For 9 point defects in crystals that contain gallium we ran PBEsol calculations in GPAW. The table shows the resulting distance to the site's neighbours and change in volume per atom.

```
crystal   crystal structure                                           defect  mean distance to neighbours (Å)  change in volume (%)
GaBP2                 P-4m2                                           25% Cd                           2.3987                  1.41
Ga6SbAs5                 R3                                           20% Si                           2.4066                 -0.71
Ga2TeS2              I4_1md                                           25% Zn                           2.4070                 -0.80
Al2GaAs3               Imm2                                           25% Si                           2.4112                 -0.66
AlGaBiAs         I2_12_12_1  12.5% Si, +2% biaxial strain in the (001) plane                           2.5782                 -0.26
Ga3Sb2As               Imm2                       Ge-doped, cell of 30 atoms                           2.6246                  0.75
Ga3Ru              P4_2/mnm                                         4.17% Pb                           2.6572                  1.49
GaAs            zinc blende                       Te-doped, cell of 32 atoms                           2.7012                  2.58
GaSb            zinc blende                                           25% Ge                           2.7108                  2.67
```

Crystals with a larger change in volume per atom tend to have a larger distance to the site's neighbours as well, though not in every case. Not every pair follows this. For GaBP2 with 25% Cd the change in volume per atom is 1.41 % and the distance to the site's neighbours is 2.3987 Å. For Al2GaAs3 with 25% Si they are -0.66 % and 2.4112 Å. So the larger change in volume per atom here comes with the smaller distance to the site's neighbours. The change in volume per atom ranges from -0.80 % for Ga2TeS2 with 25% Zn up to 2.67 % for GaSb with 25% Ge.